Data memo: Fermi velocity and density of states near the Fermi level of crystals of the CsCl type

The table lists the Fermi velocity and density of states near the Fermi level of 10 crystals of the CsCl type, calculated with PBEsol in Elk. Before these calculations, all structures had been relaxed with r2SCAN. The column for mean atomic mass follows directly from each formula and involves no calculation of the crystal.

```
crystal  mean Fermi velocity (×10⁵ m/s)  DOS within 0.2 eV of the Fermi level (states/eV per atom)  mean atomic mass (u)
ZnCu                             13.451                                                       0.25                    64
AlCu                              8.891                                                       0.31                    45
AlPd                             10.455                                                       0.32                    67
BePd                              5.996                                                       0.41                    58
MgPd                              7.840                                                       0.45                    65
LaIn                              3.415                                                       0.60                   127
LaMg                              3.412                                                       1.06                    82
LaZn                              4.078                                                       1.06                   102
MgSc                              3.085                                                       1.25                    35
TaPt                              4.478                                                       1.36                   188
```

The Fermi velocity ranges from 3.085 ×10⁵ m/s for MgSc to 13.451 ×10⁵ m/s for ZnCu. Sorting by Fermi velocity shows a tendency: a higher Fermi velocity is usually paired with a lower density of states near the Fermi level. The tendency does not hold for TaPt and LaMg. Although TaPt has the higher Fermi velocity, 4.478 ×10⁵ m/s against 3.412 ×10⁵ m/s, its density of states near the Fermi level of 1.36 states/eV per atom is higher than the 1.06 states/eV per atom of LaMg. Mean Fermi velocity: 3.635 ×10⁵ m/s for the 3 crystals that contain lanthanum, 7.742 ×10⁵ m/s for the rest.